Computed elastic constant C11 and bulk modulus of crystals that contain germanium

MACE 0.3.16 calculations with MACE-MPA-0 give the elastic constant C11 and bulk modulus of the 10 crystals that contain germanium listed here.

```
crystal	structure	C11 (GPa)	bulk modulus (GPa)
FeNi3Ir3Ge	P4mm	326.7	228.63
ZrPtGe	half-Heusler	214.2	164.29
TaPt4Ge	P-6m2	276.6	209.62
NiPdGe	P-62m	212.2	147.03
HfCo2Ge	P4/mmm	165.9	145.77
NbGeC2	P3m1	269.2	176.96
CdAu2Pt2Ge	P-6m2	160.0	135.13
GeSn4	R-3m	50.3	36.01
Si14GePb	P-42m	115.4	77.93
Si3Ge	P3m1	149.7	81.44
```

Extremes of elastic constant C11: FeNi3Ir3Ge at 326.7 GPa and GeSn4 at 50.3 GPa. Every crystal holds the same rank in elastic constant C11 as in bulk modulus.